Table of transverse speed of sound, mean nearest-neighbour distance and elastic constant C13 for crystals that contain manganese

Listed below are 7 crystals that contain manganese. For each, the transverse speed of sound, mean nearest-neighbour distance and elastic constant C13 were obtained by calculation with PET-OMat-S in UPET 0.3.1.

```json
[
  {"crystal": "MnCuTeSe", "structure": "R3m", "transverse speed of sound (km/s)": 1.92, "mean nearest-neighbour distance (Å)": 2.6676, "C13 (GPa)": 46.0},
  {"crystal": "MnFePt6", "structure": "P4/mmm", "transverse speed of sound (km/s)": 2.09, "mean nearest-neighbour distance (Å)": 2.7559, "C13 (GPa)": 159.5},
  {"crystal": "MnPt", "structure": "P4/mmm", "transverse speed of sound (km/s)": 2.21, "mean nearest-neighbour distance (Å)": 2.7183, "C13 (GPa)": 124.5},
  {"crystal": "MnPdSi", "structure": "P-62m", "transverse speed of sound (km/s)": 2.52, "mean nearest-neighbour distance (Å)": 2.4230, "C13 (GPa)": 115.5},
  {"crystal": "Y4MnFe3Si4", "structure": "P-4m2", "transverse speed of sound (km/s)": 3.02, "mean nearest-neighbour distance (Å)": 2.5469, "C13 (GPa)": 60.8},
  {"crystal": "MnRu3", "structure": "P4/mmm", "transverse speed of sound (km/s)": 3.48, "mean nearest-neighbour distance (Å)": 2.6202, "C13 (GPa)": 59.0},
  {"crystal": "MgMnC2O6", "structure": "R-3", "transverse speed of sound (km/s)": 4.02, "mean nearest-neighbour distance (Å)": 1.4743, "C13 (GPa)": 57.4}
]
```

The mean nearest-neighbour distance and the transverse speed of sound tend to move in opposite directions across the table. A counterexample is provided by MnRu3 and MnPdSi. The mean nearest-neighbour distance is 2.6202 Å for MnRu3 and 2.4230 Å for MnPdSi, so that of MnRu3 is larger. The transverse speed of sound is 3.48 km/s for MnRu3 and 2.52 km/s for MnPdSi, so that of MnRu3 is higher. Of all crystals listed, MgMnC2O6 has the highest transverse speed of sound (4.02 km/s) and MnCuTeSe the lowest (1.92 km/s).